# Crystals that contain mercury, with calculated mean nearest-neighbour distance, longitudinal speed of sound and transverse speed of sound

Calculations with PBEsol in the unnamed plane-wave code gave the mean nearest-neighbour distance, longitudinal speed of sound and transverse speed of sound of 10 crystals that contain mercury, which are collected in the table.

```
crystal	structure	mean nearest-neighbour distance (Å)	longitudinal speed of sound (km/s)	transverse speed of sound (km/s)
Ga2HgTe4	I-42m	2.67	2.906	1.585
GaCuHg2Te4	I-4	2.62	3.213	1.632
Cd3HgTeSe2S	Cm	2.60	3.360	1.533
ZnHgSe2	Cm	2.50	3.444	1.666
Mg2ZnHgTe3S	Cm	2.52	3.547	1.737
Y4InAgHg2	R-3m	3.13	3.605	1.810
Zn2CdHgSe4	R3m	2.51	3.638	1.766
Cd5HgSe3S3	P3m1	2.57	3.681	1.679
CaHgO2	R-3m	2.06	3.865	1.661
Cu2HgSiTeSeS2	Cm	2.31	4.109	2.021
```

The mean nearest-neighbour distance ranges from 2.06 Å for CaHgO2 to 3.13 Å for Y4InAgHg2. The data indicate that a lower longitudinal speed of sound is usually found alongside a larger mean nearest-neighbour distance. Y4InAgHg2 and Cd3HgTeSe2S do not follow the tendency. The mean nearest-neighbour distance is 3.13 Å for Y4InAgHg2 and 2.60 Å for Cd3HgTeSe2S, so larger for Y4InAgHg2, while the longitudinal speed of sound of Y4InAgHg2 (3.605 km/s) is higher than that of Cd3HgTeSe2S (3.360 km/s). A further exception concerns Cd5HgSe3S3 and ZnHgSe2. Cd5HgSe3S3 has the larger mean nearest-neighbour distance of the two (2.57 Å against 2.50 Å), yet its longitudinal speed of sound is higher than that of ZnHgSe2 (3.681 km/s against 3.444 km/s).